Take 14 films with (10-10) faces that contain carbon. Their mean nearest-neighbour distance and surface energy were worked out with PET-OMAD-S in UPET, and that is what the table shows.

| crystal | crystal structure | film | mean nearest-neighbour distance (Å) | surface energy (J/m²) |
|---|---|---|---|---|
| Zr2AlC(10-10) | P6_3/mmc | 11.4 Å | 2.394 | 2.18 |
| Ta2Nb2BC(10-10) | P-3m1 | 8.1 Å | 2.172 | 3.13 |
| V2AlC(10-10) | P6_3/mmc | 12.5 Å | 2.153 | 3.18 |
| Nb2C(10-10) | CdI2 type | 10.9 Å | 2.148 | 2.93 |
| Zr2NbC2N(10-10) | P-3m1 | 8.4 Å | 2.147 | 3.52 |
| HfC(10-10) | P6_3mc | 9.8 Å | 2.138 | 2.01 |
| YTaC2(10-10) | R-3m | 4.7 Å | 2.133 | 3.29 |
| ZrTa2C3(10-10) | P-3m1 | 11.0 Å | 2.128 | 4.02 |
| HfTaC2(10-10) | R-3m | 3.7 Å | 2.116 | 3.13 |
| TaNb2C3(10-10) | P-3m1 | 5.4 Å | 2.057 | 3.49 |
| TiNbC2(10-10) | R-3m | 4.5 Å | 2.041 | 4.11 |
| TiWC2(10-10) | R-3m | 3.5 Å | 2.039 | 2.90 |
| Ti2CN(10-10) | R-3m | 3.5 Å | 1.990 | 3.02 |
| MoSiC2(10-10) | P6_3mc | 13.4 Å | 1.892 | 1.72 |

If you try to line up the mean nearest-neighbour distances against the surface energies, no clear pattern comes out for these crystals. With mean nearest-neighbour distances of 2.153 Å and 2.138 Å, V2AlC(10-10) and HfC(10-10) are practically level, while their surface energies, 3.18 J/m² and 2.01 J/m², differ clearly.